This table contains calculated values of the density, formation energy and mean nearest-neighbour distance for 10 crystals that contain zirconium. The calculations were made with PET-OMat-S in UPET.

\begin{tabular}{lrrrr}
\hline
crystal & structure & density (g/cm³) & formation energy (eV/atom) & mean nearest-neighbour distance (Å) \\
\hline
ZrHfMo2N4 & C2 & 9.9 & -1.00 & 2.1800 \\
Zr3Ti2N5 & I4/mmm & 6.5 & -1.75 & 2.2011 \\
Zr4NbCrN6 & P-3m1 & 7.3 & -1.43 & 2.2301 \\
Zr4C3N & R-3m & 6.7 & -1.18 & 2.3219 \\
ZrTiPb2S6 & Amm2 & 4.9 & -0.94 & 2.4270 \\
ZrSi5Ge6 & P3m1 & 4.0 & 0.10 & 2.4406 \\
ZrCu5 & F-43m & 8.4 & -0.13 & 2.5587 \\
ZrAg2PbS4 & C2/m & 5.7 & -0.69 & 2.6659 \\
BaZrAl8 & C2/m & 3.5 & -0.14 & 2.7132 \\
ZrCd3 & Cu3Au type & 8.2 & -0.10 & 3.1289 \\
\hline
\end{tabular}

The largest mean nearest-neighbour distance in the table is found for ZrCd3 (3.1289 Å), the smallest for ZrHfMo2N4 (2.1800 Å). Crystals with a larger mean nearest-neighbour distance tend to have a higher formation energy as well. BaZrAl8 does not follow this tendency. Compared with ZrSi5Ge6, it has the larger mean nearest-neighbour distance (2.7132 Å against 2.4406 Å), but the lower formation energy (−0.14 eV/atom against 0.10 eV/atom).